# Worked example: volume per atom, Young's modulus and longitudinal speed of sound of crystals of space group R3m that contain carbon

This exercise uses 12 crystals of space group R3m that contain carbon. Their volume per atom, Young's modulus and longitudinal speed of sound come from calculations with GFN1-xTB in tblite 0.8.0.

| crystal | volume per atom (Å³) | Young's modulus (GPa) | longitudinal speed of sound (km/s) |
|---|---|---|---|
| Ge5Sn2C | 22.63 | 63.4 | 4.265 |
| Si3Ge4Sn2C | 22.20 | 67.8 | 4.935 |
| Si3Ge3SnC | 20.33 | 73.0 | 5.348 |
| Si6SnC | 19.77 | 84.9 | 6.658 |
| NbSi3Ge3C | 18.79 | 40.9 | 3.775 |
| Ge3C | 18.61 | 78.6 | 5.072 |
| Si4PbC5 | 12.32 | 281.5 | 8.050 |
| Si4SnC5 | 11.66 | 303.0 | 9.343 |
| TiSi8SnC10 | 11.47 | 277.1 | 9.605 |
| TiSi4C5 | 11.27 | 251.1 | 9.982 |
| GeSnC8 | 8.37 | 306.7 | 8.747 |
| GeSnC12 | 7.50 | 459.0 | 10.436 |

- GeSnC12 has the highest longitudinal speed of sound in the table, 10.436 km/s. The lowest longitudinal speed of sound belongs to NbSi3Ge3C, with 3.775 km/s.
- The Young's modulus and the longitudinal speed of sound mostly rise together. A crystal with a higher Young's modulus usually has a higher longitudinal speed of sound.
- Compare GeSnC8 and TiSi4C5. The Young's modulus is higher for GeSnC8, 306.7 GPa against 251.1 GPa. Still, the longitudinal speed of sound of GeSnC8 is lower, 8.747 km/s against 9.982 km/s.
- Now group the crystals. Those that contain germanium number 7. Their longitudinal speed of sound averages 6.083 km/s, against 8.728 km/s for the others.